### Crystals of space group I4/mmm: density, volume per atom and maximum zone-centre phonon frequency without LO shift

This table gives density, volume per atom and maximum zone-centre phonon frequency without LO shift for 14 crystals of space group I4/mmm. They were computed in SevenNet at the SevenNet-l3i5 level. No calculation is needed for the mean atomic mass, which follows from the formula.

```
crystal        mean atomic mass (u)  density (g/cm³)  volume per atom (Å³)  max. phonon at Γ, no LO shift (cm⁻¹)
Na4CaTe2Cl2                      51            2.971                  28.4                                 281.0
Sc2TeO2                          50            4.830                  17.2                                 489.1
MoSi2                            51            6.187                  13.6                                 464.8
MgSc2O4                          25            3.755                  11.3                                 870.8
EuAl4                            52            4.034                  21.4                                 354.8
Al3Mo                            44            4.820                  15.2                                 327.8
Ca2LiLaTi4O12                    30            4.293                  11.8                                 838.5
Pt2BC2                           85           12.919                  10.9                                1237.3
Ba3Zr2Te7                       124            5.522                  37.3                                 186.3
Tl2CuPb2O6                       89            9.569                  15.5                                 610.6
Cr2Al                            44            5.751                  12.6                                 382.5
Al4Co2RhRu                       54            7.052                  12.6                                 345.9
CaCu2Si2                         45            4.550                  16.3                                 405.3
CaPd2As2                         81            6.861                  19.5                                 237.8
```

A higher maximum zone-centre phonon frequency without LO shift is, as a rule, accompanied by a smaller volume per atom. Compare Sc2TeO2 and Al4Co2RhRu: the maximum zone-centre phonon frequency without LO shift is 489.1 cm⁻¹ for Sc2TeO2 and 345.9 cm⁻¹ for Al4Co2RhRu, while the volume per atom is 17.2 Å³ and 12.6 Å³. So the crystal with the higher maximum zone-centre phonon frequency without LO shift here has the larger volume per atom. Tl2CuPb2O6 and Cr2Al also break the tendency: Tl2CuPb2O6 has the higher maximum zone-centre phonon frequency without LO shift (610.6 cm⁻¹ against 382.5 cm⁻¹), yet its volume per atom is larger (15.5 Å³ against 12.6 Å³). Of all entries, Pt2BC2 has the highest maximum zone-centre phonon frequency without LO shift (1237.3 cm⁻¹) and Ba3Zr2Te7 the lowest (186.3 cm⁻¹).